Calculated net spin moment per atom, Fermi velocity and density of states near the Fermi level of crystals that contain gallium

Calculated values of net spin moment per atom, Fermi velocity and density of states near the Fermi level are given below for 11 crystals that contain gallium. All calculations were performed with WC in FLEUR. The crystal structures had been relaxed beforehand with PBEsol.

| crystal | structure | net moment per atom (μB) | mean Fermi velocity (×10⁵ m/s) | DOS within 0.2 eV of the Fermi level (states/eV per atom) |
|---|---|---|---|---|
| MnGaNiRh | Pmmm | 1.101 | 4.29 | 0.41 |
| MnGaPt2 | Heusler | 1.015 | 6.03 | 0.52 |
| GaCoCu2 | P4mm | 0.066 | 3.81 | 0.52 |
| GaFe3 | Cu3Au type | 1.708 | 2.61 | 0.53 |
| MnGaCo2 | Heusler | 1.019 | 1.94 | 0.55 |
| MnGaNi2 | Heusler | 0.992 | 4.14 | 0.68 |
| Mn2GaRh | P4/mmm | 1.850 | 2.96 | 0.73 |
| Ga2FeCo | P4/mmm | 0.085 | 2.70 | 0.74 |
| GaFe3 | Fm-3m | 1.462 | 2.51 | 0.83 |
| GaNi3 | Cu3Au type | 0.191 | 2.40 | 0.90 |
| Mn3Ga | Fm-3m | 0.747 | 1.54 | 1.35 |

At the top of the range in net spin moment per atom stands Mn2GaRh with 1.850 μB. At the bottom stands GaCoCu2 with 0.066 μB. The density of states near the Fermi level and the net spin moment per atom do not appear to be related in any clear way here. For GaCoCu2 and GaFe3 (Cu3Au type), the values of density of states near the Fermi level lie close together (0.52 states/eV per atom, 0.53 states/eV per atom), whereas those of net spin moment per atom do not (0.066 μB, 1.708 μB).